The table lists the density of states near the Fermi level and work function of 9 films with (110) faces, as calculated with vdW-DF-cx in VASP. Prior to the calculations, each crystal structure had been relaxed with r2SCAN.

```
crystal	crystal structure	film	DOS within 0.2 eV of the Fermi level (states/eV per atom)	work function (eV)
PtRu(110)	P4/mmm	5.7 Å	1.40	5.32
NiRu(110)	P4/mmm	10.9 Å	1.53	5.07
AlRu2W(110)	Heusler	6.4 Å	0.60	4.88
AlPt(110)	CsCl type	8.6 Å	0.39	4.86
ZnRu2Ge(110)	P4/mmm	8.4 Å	1.24	4.85
InAs(110)	rock salt	8.0 Å	0.42	4.84
Hf2TiC3(110)	I4/mmm	11.3 Å	0.15	4.31
HfAl(110)	Cmcm	9.3 Å	0.94	3.30
ZrTi2CN2(110)	I4mm	8.7 Å	0.28	3.04
```

Among these crystals, the work function of PtRu(110) is the largest, at 5.32 eV. That of ZrTi2CN2(110) is the smallest, at 3.04 eV. In most cases, the crystals with a higher density of states near the Fermi level are also those with a larger work function.

An exception is found in HfAl(110) and AlPt(110): although the density of states near the Fermi level of HfAl(110) is higher (0.94 states/eV per atom against 0.39 states/eV per atom), its work function is smaller than that of AlPt(110) (3.30 eV against 4.86 eV). The mean work function is 5.03 eV for the 4 crystals that contain ruthenium and 4.07 eV for the others.